Table of electron affinity, minimum direct gap and ionisation energy for films with (010) faces that contain phosphorus

In the table I have put together the electron affinity, minimum direct gap and ionisation energy of 6 films with (010) faces that contain phosphorus. I calculated every value myself in GPAW at the RPBE level. Before these calculations, I had relaxed the crystal structures with PBEsol.

<table>
<tr><th>crystal</th><th>crystal structure</th><th>film</th><th>electron affinity (eV)</th><th>minimum direct gap (eV)</th><th>ionisation energy (eV)</th></tr>
<tr><td>GaIn2As2P(010)</td><td>Cm</td><td>8.3 Å</td><td>3.7</td><td>1.2</td><td>4.97</td></tr>
<tr><td>Al5As2P3(010)</td><td>Imm2</td><td>9.8 Å</td><td>4.6</td><td>1.3</td><td>5.54</td></tr>
<tr><td>AlGa3As2P2(010)</td><td>Cm</td><td>9.8 Å</td><td>4.1</td><td>1.4</td><td>5.06</td></tr>
<tr><td>AlIn2P3(010)</td><td>Imm2</td><td>18.2 Å</td><td>3.9</td><td>1.6</td><td>5.22</td></tr>
<tr><td>AlInAsP(010)</td><td>Cc</td><td>8.2 Å</td><td>3.7</td><td>1.7</td><td>5.16</td></tr>
<tr><td>Ga4Sb2AsP(010)</td><td>Cm</td><td>4.1 Å</td><td>3.4</td><td>1.7</td><td>4.80</td></tr>
</table>

When I compared the ionisation energy with the electron affinity, a higher ionisation energy was most of the time linked to a larger electron affinity. I noticed at least one case that does not fit. With 5.22 eV, the ionisation energy of AlIn2P3(010) is higher than the 5.06 eV of AlGa3As2P2(010), but the electron affinity of AlIn2P3(010) is smaller, at 3.9 eV against 4.1 eV. At the top of the range for electron affinity is Al5As2P3(010) with 4.6 eV, and at the bottom is Ga4Sb2AsP(010) with 3.4 eV.